Ionisation energy, electron affinity and band gap, computed for films that contain phosphorus

The following table gives ionisation energy, electron affinity and band gap for 11 films that contain phosphorus, as calculated by SIESTA at the PBEsol level. Before the property calculations, each structure was relaxed with r2SCAN.

```
crystal           crystal structure    film  ionisation energy (eV)  electron affinity (eV)  band gap (eV)
CaCuP(11-20)               P6_3/mmc   6.0 Å                     3.9                   3.388           0.53
Al2SbP(11-20)                  P3m1  14.3 Å                     4.6                   3.905           0.68
Al3AsPN(010)                   Imm2   7.4 Å                     4.7                   3.962           0.70
In5P3N2(11-20)                  R3m   5.8 Å                     4.9                   4.415           0.47
AlInSbP(11-20)                  R3m   8.5 Å                     5.0                   3.883           1.11
B2PN(11-20)                     R3m   7.2 Å                     5.0                   4.879           0.17
BP(10-10)                  wurtzite   8.3 Å                     5.1                   4.452           0.69
AlGaAsP(010)                     Cm  17.7 Å                     5.2                   4.207           0.96
Al2In2P3N(11-20)               P3m1   5.8 Å                     5.3                   4.232           1.03
AlGaIn2P4(010)                   Cm   6.0 Å                     5.4                   4.766           0.60
AlGa3InP5(11-20)                R3m   5.9 Å                     5.4                   4.901           0.52
```

Mean ionisation energy: 5.3 eV for the 3 crystals that contain gallium, 4.8 eV for the rest. A higher ionisation energy mostly goes with a larger electron affinity. Al2In2P3N(11-20) and B2PN(11-20) do not follow this tendency. The ionisation energy of Al2In2P3N(11-20) is higher (5.3 eV vs. 5.0 eV), yet its electron affinity is smaller than that of B2PN(11-20) (4.232 eV vs. 4.879 eV). Another case: AlInSbP(11-20) has a higher ionisation energy than Al3AsPN(010) (5.0 eV vs. 4.7 eV), while the electron affinity of AlInSbP(11-20) (3.883 eV) is smaller than that of Al3AsPN(010) (3.962 eV).